Computed values for crystals that contain palladium: volume per atom and density

Using ABINIT and PBEsol, we determined the volume per atom and density of 13 crystals that contain palladium. The table summarizes these results. Unlike the other columns, the mean atomic mass needs no calculation. The formula gives it.

| crystal | structure | volume per atom (Å³) | mean atomic mass (u) | density (g/cm³) |
|---|---|---|---|---|
| AlPd7 | Fm-3m | 14.399 | 96.49 | 11.1 |
| MgPdSb | half-Heusler | 20.552 | 84.16 | 6.8 |
| K2PdBr4 | I4/mmm | 30.571 | 72.03 | 3.9 |
| Au2PdSn | P-6m2 | 20.280 | 154.77 | 12.7 |
| Mg4AgPd3Sb4 | P-43m | 21.044 | 84.28 | 6.7 |
| NaLuPd6O8 | Pm-3 | 11.641 | 60.28 | 8.6 |
| Rb2PdC2 | P-3m1 | 25.823 | 60.28 | 3.9 |
| HfPd | CsCl type | 17.752 | 142.46 | 13.3 |
| LuPd2Sb | Heusler | 18.319 | 127.39 | 11.5 |
| LuPd2Sn | Heusler | 18.114 | 126.63 | 11.6 |
| CuPd | CsCl type | 13.003 | 84.98 | 10.9 |
| PdSn2 | fluorite | 22.358 | 114.61 | 8.5 |
| Ni3Pd | Fm-3m | 11.682 | 70.62 | 10.0 |

The mean atomic mass and the density tend to rise together in this table. A crystal with a higher mean atomic mass will most often have a higher density. A few may break the pattern. Not every pair follows the trend. For Mg4AgPd3Sb4 the mean atomic mass is 84.28 u and the density is 6.7 g/cm³. For NaLuPd6O8 they are 60.28 u and 8.6 g/cm³. So Mg4AgPd3Sb4 has the higher mean atomic mass, but its density is lower. The lower density of Mg4AgPd3Sb4 comes from roomier packing alone. Its volume per atom is 21.044 Å³, against 11.641 Å³ for NaLuPd6O8. This outweighs its heavier atoms. The mean atomic mass of Mg4AgPd3Sb4 is 84.28 u. That of CuPd is 84.98 u, almost the same. The density values are 6.7 g/cm³ and 10.9 g/cm³. These differ clearly.